## Computed density and mean nearest-neighbour distance across crystals that contain silicon

We calculated the density and mean nearest-neighbour distance for 11 crystals that contain silicon using PET-OMat-S in UPET 0.3.1, and the results are gathered in the table. The mean atomic mass in the table is taken from the formula, not from the calculations.

| crystal | density (g/cm³) | mean atomic mass (u) | mean nearest-neighbour distance (Å) |
|---|---|---|---|
| Mo3Si (Fm-3m) | 8.82 | 79 | 2.684 |
| TiTaSiGe (Cm) | 8.47 | 82 | 2.615 |
| Si5GeSn2 (Cmm2) | 3.86 | 56 | 2.461 |
| SiGe3 (R-3m) | 4.46 | 61 | 2.438 |
| Co5Si3Ge2 (P4/mmm) | 7.55 | 52 | 2.423 |
| NiPtSi4 (R-3m) | 6.78 | 61 | 2.385 |
| FeNiSi4 (R-3m) | 4.81 | 38 | 2.316 |
| Si3Ge2C3 (Cmm2) | 4.07 | 33 | 2.021 |
| PtSi2SnC2 (Imm2) | 7.58 | 66 | 2.005 |
| SiGeO4 (Pmn2_1) | 5.13 | 27 | 1.827 |
| Si2GeN4 (Pm) | 3.88 | 26 | 1.763 |

- By and large, the density and the mean atomic mass rise together here: where the density is higher, the mean atomic mass is usually higher too.
- Compare SiGeO4 with Si5GeSn2. The density is 5.13 g/cm³ for SiGeO4 and 3.86 g/cm³ for Si5GeSn2, so SiGeO4 has the higher density. Even so, its mean atomic mass is lower: 27 u against 56 u.
- For Si5GeSn2 against SiGeO4, the heavier atoms are outweighed by the larger volume per atom: 24.238 Å³ for Si5GeSn2 and 8.882 Å³ for SiGeO4. Since density is mean atomic mass divided by volume per atom, Si5GeSn2 is the less dense crystal.
- Averaged over the 7 crystals that contain germanium, the density is 5.35 g/cm³, compared with 7.00 g/cm³ for the rest.
- At 8.82 g/cm³, Mo3Si tops the table in density, while Si5GeSn2 sits at the bottom with 3.86 g/cm³.